UPET calculations with PET-OMat-S+D3(BJ) supplied the density and volume per atom of the 12 crystals that contain hafnium tabulated below.

```
crystal	structure	density (g/cm³)	volume per atom (Å³)
HfSiO4	Cmmm	7.34	10.195
ZrHfSi2O8	I-4m2	5.75	10.918
Hf3SiO8	P2/m	8.42	11.366
Hf3TiO8	Immm	8.19	12.022
Hf2CN4	P-3m1	8.27	12.187
BaCaHf2O6	Pmm2	7.39	14.160
Hf4GeSnN8	Pm	7.98	15.123
ZrHf3Si4S4	I4mm	7.38	16.258
ZrHfNi2Sn2	R3m	9.34	18.504
HfSeS	P2_1/m	6.94	23.098
HfSn3Se5S3	Pm	5.83	24.353
HfSn3Se8	P-3m1	6.33	25.495
```

Of the crystals listed, HfSn3Se8 has the largest volume per atom, 25.495 Å³, and HfSiO4 the smallest, 10.195 Å³. Sorting the table by volume per atom does not bring the densities into any clear order. The density of a crystal equals its mean atomic mass over its volume per atom. For mass in u and volume in Å³, a factor of 1.6605 converts the result to g/cm³. Among the 3 crystals that contain selenium, the volume per atom averages 24.315 Å³. The remaining crystals average 13.415 Å³. Not all of these crystals need exist outside of calculations, since calculations of this kind do not show whether they can be made.